# Formation energy, density and mean nearest-neighbour distance across crystals of space group P6/mmm

I ran 10 crystals of space group P6/mmm through UPET at the PET-OMat-S level. The table gives their formation energy, density and mean nearest-neighbour distance. The mean atomic mass only depends on the formula. It isn't one of the calculated values.

```
crystal,formation energy (eV/atom),density (g/cm³),mean atomic mass (u),mean nearest-neighbour distance (Å)
LaSi2,-0.6492,5.002,65.0,2.67
ZrNb3B8,-0.7742,6.597,38.0,2.02
Ni6MoSi6,-0.4499,6.634,47.4,2.38
CaNi5,-0.1093,6.766,55.6,2.49
LaNi5,-0.2818,8.426,72.1,2.52
CaPd5,-0.3673,8.601,95.4,2.75
LuCo6Ge6,-0.3502,9.172,74.2,2.46
MgZrIr6Si4,-0.5693,11.976,115.1,2.54
BaAu5,-0.4626,13.504,187.0,2.93
CaPt5,-0.5409,15.139,169.2,2.77
```

Mean nearest-neighbour distance and mean atomic mass tend to go together. Where the mean nearest-neighbour distance is larger, the mean atomic mass is usually higher too. LaSi2 and LuCo6Ge6 go against this. LaSi2 has the larger mean nearest-neighbour distance of the two (2.67 Å against 2.46 Å), but its mean atomic mass is lower: 65.0 u against 74.2 u. In CaNi5 2.49 Å, CaPd5 2.75 Å, CaPt5 2.77 Å, one element is replaced by the next one down its group. Each step raises the mean nearest-neighbour distance.